### Calculated mean nearest-neighbour distance, density and minimum direct gap of crystals of space group R-3

The table below lists mean nearest-neighbour distance, density and minimum direct gap for 10 crystals of space group R-3. All values were calculated at the optB88-vdW level with CP2K 2026.2.

| crystal | mean nearest-neighbour distance (Å) | density (g/cm³) | minimum direct gap (eV) |
|---|---|---|---|
| TiZnF6 | 1.91 | 3.8 | 4.179 |
| CaSnB2O6 | 1.56 | 4.1 | 3.953 |
| LiNbO3 | 1.95 | 4.3 | 3.837 |
| TiZnO3 | 1.91 | 5.0 | 3.074 |
| ZrHf2S6 | 2.55 | 5.3 | 1.542 |
| MoTe3O12 | 1.97 | 5.4 | 1.276 |
| ZnGeO3 | 1.92 | 6.0 | 2.215 |
| ZnSnO3 | 2.05 | 6.4 | 1.333 |
| HfSnO3 | 2.10 | 6.5 | 3.452 |
| Sr2TaBiO6 | 2.13 | 7.3 | 2.565 |

Crystals with a higher density tend to have a larger mean nearest-neighbour distance as well, though not in every case. ZnSnO3 and ZrHf2S6 do not follow this tendency. ZnSnO3 has the higher density (6.4 g/cm³ against 5.3 g/cm³), but its mean nearest-neighbour distance (2.05 Å) is smaller than that of ZrHf2S6 (2.55 Å). A similar density does not imply a similar mean nearest-neighbour distance: ZrHf2S6 and MoTe3O12 have densities of 5.3 g/cm³ and 5.4 g/cm³, but mean nearest-neighbour distances of 2.55 Å and 1.97 Å. Of the crystals listed, ZrHf2S6 has the largest mean nearest-neighbour distance, at 2.55 Å, and CaSnB2O6 the smallest, at 1.56 Å.